For 12 point defects in crystals that contain magnesium, the distance to the site's neighbours and change in volume per atom were computed with VASP 6.6.1 using PBEsol. The values are collected in the table below.

| crystal | crystal structure | defect | mean distance to neighbours (Å) | change in volume (%) |
|---|---|---|---|---|
| MgSiN2 | R3m | 25% C | 1.762 | 2.256 |
| Mg2ZnCdO4 | Amm2 | Al-doped, cell of 32 atoms | 1.818 | −0.282 |
| MgZnSe2 | Cm | 6.25% N | 1.998 | −4.137 |
| MgZn2CdO4 | Pm | 12.5% N | 2.048 | 0.445 |
| Mg3MnO4 | Pm-3m | Fe-doped, cell of 32 atoms | 2.120 | −0.682 |
| MgBC | P-6m2 | 8.33% Cl | 2.189 | 5.471 |
| MgCu2 | R-3m | 25% Fe, −1.5% biaxial strain in the (111) plane | 2.461 | 0.025 |
| KMgSb | P6_3mc | As-doped, cell of 24 atoms | 2.632 | −2.112 |
| LaMg4Si3 | P4/mmm | Ge-doped, cell of 32 atoms | 2.727 | 0.208 |
| MgCdSe2 | I-42d | Sb-doped, cell of 32 atoms | 2.770 | 1.386 |
| Mg4GeSn | P4/mmm | N-doped, cell of 24 atoms | 2.894 | −0.997 |
| Mg | hcp | 4.17% Ag | 3.086 | −2.388 |

The change in volume per atom gives little indication of the distance to the site's neighbours here.